**Computed defect formation energy and density of states near the Fermi level for a set of point defects in crystals that contain germanium**

Listed below are 7 point defects in crystals that contain germanium together with their defect formation energy and density of states near the Fermi level. Each value comes from a calculation with PBE in GPAW.

```
crystal   crystal structure                                              defect  defect formation energy (eV)  DOS within 0.4 eV of the Fermi level (states/eV per atom)
CaBe2Ge2             P4/nmm                   Ca interstitial, cell of 31 atoms                          4.26                                                       0.16
V4GeS8                F-43m           S vacancy (4-fold site), cell of 25 atoms                          1.64                                                       0.49
SnGeSiC                P3m1                 Ge-on-Si antisite, cell of 36 atoms                          0.40                                                       0.09
Si2Ge3C3               P3m1           C vacancy (site 1 of 3), cell of 31 atoms                          0.23                                                       0.18
Si8GeC3                  Cm          Si vacancy (site 4 of 8), cell of 35 atoms                         −0.02                                                       0.15
GePb3C2                P3m1          Pb vacancy (next to 1 C), cell of 23 atoms                         −0.24                                                       0.32
Ge5As3                Pm-3m  As-on-Ge antisite (next to 6 Ge), cell of 32 atoms                         −0.71                                                       0.43
```

In this table, the defect formation energy and the density of states near the Fermi level show no clear relation to each other. Defect energies are for neutral defects, with atoms exchanged with the pure elements.